## Calculated minimum direct gap and volume per atom of crystals of three elements

Listed below are the calculated minimum direct gap and volume per atom of 10 crystals of three elements. All values come from PBEsol calculations carried out in VASP.

<table>
<tr><th>crystal</th><th>structure</th><th>minimum direct gap (eV)</th><th>volume per atom (Å³)</th></tr>
<tr><td>CdPb4Se5</td><td>I-4m2</td><td>0.64</td><td>36.5</td></tr>
<tr><td>Cd2SeS</td><td>Pmn2_1</td><td>0.69</td><td>26.5</td></tr>
<tr><td>Sr6GaAs5</td><td>P6_3/mcm</td><td>0.86</td><td>33.2</td></tr>
<tr><td>Zn3HgS4</td><td>Cm</td><td>1.13</td><td>20.7</td></tr>
<tr><td>AlSiP3</td><td>Pnma</td><td>1.15</td><td>17.5</td></tr>
<tr><td>LiBiS2</td><td>R-3m</td><td>1.29</td><td>20.8</td></tr>
<tr><td>Mg3BiH3</td><td>Pm-3m</td><td>1.40</td><td>21.1</td></tr>
<tr><td>CdAl2O4</td><td>Imma</td><td>2.06</td><td>10.6</td></tr>
<tr><td>HfTi7O16</td><td>P1</td><td>2.41</td><td>10.9</td></tr>
<tr><td>LaScO3</td><td>C2/c</td><td>4.00</td><td>13.1</td></tr>
</table>

As a general tendency, the volume per atom is smaller where the minimum direct gap is larger. One exception concerns Mg3BiH3 and Zn3HgS4. The minimum direct gap is larger for Mg3BiH3 (1.40 eV) than for Zn3HgS4 (1.13 eV), while the volume per atom of Mg3BiH3, at 21.1 Å³, is larger than that of Zn3HgS4, at 20.7 Å³.

Similarly, LaScO3 and CdAl2O4 do not conform. The minimum direct gap of LaScO3, 4.00 eV, is larger than the 2.06 eV of CdAl2O4. Even so, the volume per atom of LaScO3 (13.1 Å³) is larger than that of CdAl2O4 (10.6 Å³). Of all crystals listed, LaScO3 has the largest minimum direct gap (4.00 eV), while CdPb4Se5 has the smallest (0.64 eV).